# Computed density of states near the Fermi level and Fermi velocity of crystals that contain indium

I computed density of states near the Fermi level and Fermi velocity for 14 crystals that contain indium with LDA, using Quantum ESPRESSO 7.5. The results are in the table. Before computing the values, I relaxed the structures with r2SCAN. The mean atomic mass is not computed. I derived it from the formula.

| crystal | structure | DOS within 0.2 eV of the Fermi level (states/eV per atom) | mean Fermi velocity (×10⁵ m/s) | mean atomic mass (u) |
|---|---|---|---|---|
| InCu2N | R-3m | 0.50 | 5.66 | 63.98 |
| InAu3 | Pmm2 | 0.28 | 11.46 | 176.43 |
| Li2InCd | F-43m | 0.26 | 10.87 | 60.28 |
| Cr2In | I4/mmm | 0.94 | 2.82 | 72.94 |
| Li2InAg | F-43m | 0.33 | 10.20 | 59.14 |
| InCu2Sn | Cmmm | 0.34 | 10.58 | 90.16 |
| Ca3In | Fm-3m | 0.71 | 4.06 | 58.76 |
| Zn2InN | R-3m | 0.26 | 5.91 | 64.90 |
| In2Pd | I4/mmm | 0.25 | 11.21 | 112.02 |
| Li2InCu | F-43m | 0.32 | 9.89 | 48.06 |
| Mg2InN | R-3m | 0.28 | 5.44 | 44.36 |
| InCd2N | R-3m | 0.40 | 5.12 | 88.41 |
| InSnTe2 | P4/mmm | 0.44 | 5.83 | 122.18 |
| MnIn2 | P4/mmm | 0.88 | 3.39 | 94.86 |

Where the Fermi velocity is higher, the density of states near the Fermi level is mostly lower. One exception: InCu2Sn has a higher Fermi velocity than Mg2InN, 10.58 ×10⁵ m/s against 5.44 ×10⁵ m/s, but its density of states near the Fermi level is higher, 0.34 states/eV per atom against 0.28 states/eV per atom. I also find InCu2N and InCd2N out of line. With 5.66 ×10⁵ m/s for InCu2N and 5.12 ×10⁵ m/s for InCd2N, InCu2N has the higher Fermi velocity. Its density of states near the Fermi level, 0.50 states/eV per atom, is still higher than that of InCd2N, 0.40 states/eV per atom.